The table lists the Young's modulus, Debye temperature and Poisson's ratio of 13 crystals of space group Pmm2, calculated with PET-OMAD-S in UPET 0.3.1.

| crystal | Young's modulus (GPa) | elastic Debye temperature (K) | Poisson's ratio |
|---|---|---|---|
| NbVN2 | 509.33 | 820.5 | 0.22 |
| Zr3Ti3C2N4 | 384.40 | 738.4 | 0.23 |
| HfTi3C2N2 | 427.99 | 729.4 | 0.22 |
| TaVN2 | 522.51 | 676.9 | 0.22 |
| Ti3MoSi2Ge2 | 165.81 | 434.8 | 0.31 |
| Ti2WMoSi4 | 172.15 | 415.0 | 0.34 |
| TiTa2VSi4 | 161.99 | 372.3 | 0.34 |
| TiCu6W | 177.60 | 368.6 | 0.32 |
| PtRuW2 | 354.80 | 366.0 | 0.31 |
| ZrTa3Si4 | 177.20 | 349.2 | 0.32 |
| AgPtW2 | 259.99 | 311.8 | 0.33 |
| Ga4SbAs2N | 91.15 | 301.1 | 0.30 |
| In3AgSbAsSe2 | 45.72 | 187.1 | 0.34 |

The Debye temperature ranges from 187.1 K for In3AgSbAsSe2 to 820.5 K for NbVN2. The Young's modulus and the Debye temperature tend to rise together: a higher Young's modulus usually comes with a higher Debye temperature. The tendency does not hold for PtRuW2 and Ti3MoSi2Ge2. Although PtRuW2 has a higher Young's modulus (354.80 GPa against 165.81 GPa), its Debye temperature is lower than that of Ti3MoSi2Ge2 (366.0 K against 434.8 K).